# Calculated formation energy and mean nearest-neighbour distance for crystals that contain sulfur

Below are formation energy and mean nearest-neighbour distance for 9 crystals that contain sulfur. All values come from r2SCAN+rVV10 calculations run in the unnamed plane-wave code.

| crystal | formation energy (eV/atom) | mean nearest-neighbour distance (Å) |
|---|---|---|
| KY2CuS4 (Cmcm) | −2.0114 | 2.57 |
| SnPb5Se2S4 (Cmmm) | −0.6622 | 2.95 |
| HfSnSeS3 (C2/m) | −1.1266 | 2.57 |
| SnPb2SeS2 (I4mm) | −0.6168 | 2.91 |
| Pd2SiGeS6 (Cm) | −0.5962 | 2.21 |
| LiGaS2 (I-42d) | −1.2490 | 2.31 |
| HfS2 (CdI2 type) | −1.8834 | 2.54 |
| ZrTiS4 (P4/nbm) | −1.4955 | 2.38 |
| NbSeS (P3m1) | −1.1326 | 2.53 |

At −0.5962 eV/atom, the formation energy of Pd2SiGeS6 is the highest in the table. At −2.0114 eV/atom, that of KY2CuS4 is the lowest. The table shows no clear relation between mean nearest-neighbour distance and formation energy.